### Calculated formation energy and lattice parameter c of crystals of space group P-3m1 that contain nitrogen

For this exercise we computed the formation energy and lattice parameter c of 6 crystals of space group P-3m1 that contain nitrogen with r2SCAN+D3(BJ), using the unnamed code, and collected the results in the following table.

| crystal | formation energy (eV/atom) | c (Å) |
|---|---|---|
| MgZn2N2 | −0.366 | 5.683 |
| Sc2VN3 | −1.918 | 7.503 |
| ZrMoN2 | −1.003 | 5.807 |
| Ti3CN2 | −1.733 | 7.352 |
| Hf3CN2 | −1.741 | 7.869 |
| Zr3CN2 | −1.745 | 7.977 |

On the whole, the formation energy falls as the lattice parameter c rises: where the lattice parameter c is larger, the formation energy is usually lower. Not every pair follows the trend. Compare Hf3CN2 and Sc2VN3: the lattice parameter c is 7.869 Å for Hf3CN2 and 7.503 Å for Sc2VN3, while the formation energy is −1.741 eV/atom and −1.918 eV/atom, so here the formation energy is higher for the crystal whose lattice parameter c is larger.